Calculated mean nearest-neighbour distance, density of states near the Fermi level and surface energy of films with (100) faces

Calculations with PBE in Quantum ESPRESSO supplied the mean nearest-neighbour distance, density of states near the Fermi level and surface energy of the 9 films with (100) faces shown in the table.

| crystal | crystal structure | film | mean nearest-neighbour distance (Å) | DOS within 0.2 eV of the Fermi level (states/eV per atom) | surface energy (J/m²) |
|---|---|---|---|---|---|
| ZrPtSi2(100) | Pmn2_1 | 6.1 Å | 2.55 | 0.507 | 1.19 |
| LiSc2Ga2(100) | P4/mbm | 13.7 Å | 2.72 | 1.001 | 1.36 |
| NbMo(100) | Cmmm | 4.8 Å | 2.67 | 1.493 | 2.96 |
| ZrTiN2(100) | C2/m | 20.0 Å | 2.15 | 0.399 | 1.26 |
| Sr2TiNbO6(100) | I4/m | 5.6 Å | 2.00 | 0.437 | 1.01 |
| TiCu(100) | Pnma | 5.2 Å | 2.57 | 1.600 | 1.76 |
| ZrHfSi4(100) | Pmma | 3.7 Å | 2.50 | 0.600 | 1.56 |
| CaN2(100) | I4/mmm | 7.2 Å | 1.62 | 0.485 | 0.52 |
| TiNiSiGe(100) | Pmn2_1 | 7.7 Å | 2.43 | 0.571 | 1.15 |

The surface energy is highest for NbMo(100), with 2.96 J/m², and lowest for CaN2(100), with 0.52 J/m². A larger mean nearest-neighbour distance tends to go with a higher surface energy, although not in every case. Take LiSc2Ga2(100) and TiCu(100). The mean nearest-neighbour distance of LiSc2Ga2(100) is larger, 2.72 Å against 2.57 Å, but its surface energy, 1.36 J/m², is lower than that of TiCu(100), 1.76 J/m².